Crystals of three elements, minimum direct gaps

For 9 crystals of three elements I calculated the minimum direct gaps with PBEsol, running the calculations in SIESTA. The table lists the results. The mean atomic mass follows from the chemical formula alone, so it is not a computed result.

| crystal | minimum direct gap (eV) | mean atomic mass (u) |
|---|---|---|
| CaCN2 (R-3m) | 4.237 | 20.0 |
| YVO4 (I4_1/a) | 2.715 | 34.0 |
| HfTi3O8 (P-42m) | 2.523 | 37.5 |
| GeSn3O8 (I-42m) | 0.584 | 46.4 |
| Al3In5N8 (Cmm2) | 0.763 | 47.9 |
| LuOF (R-3m) | 5.080 | 70.0 |
| RbZnBr3 (P6_3/mmc) | 3.312 | 78.1 |
| CsLaS2 (R-3m) | 2.461 | 84.0 |
| CaTlBr3 (cubic perovskite) | 3.637 | 96.8 |

The mean atomic mass and the minimum direct gap appear unrelated in this set of crystals.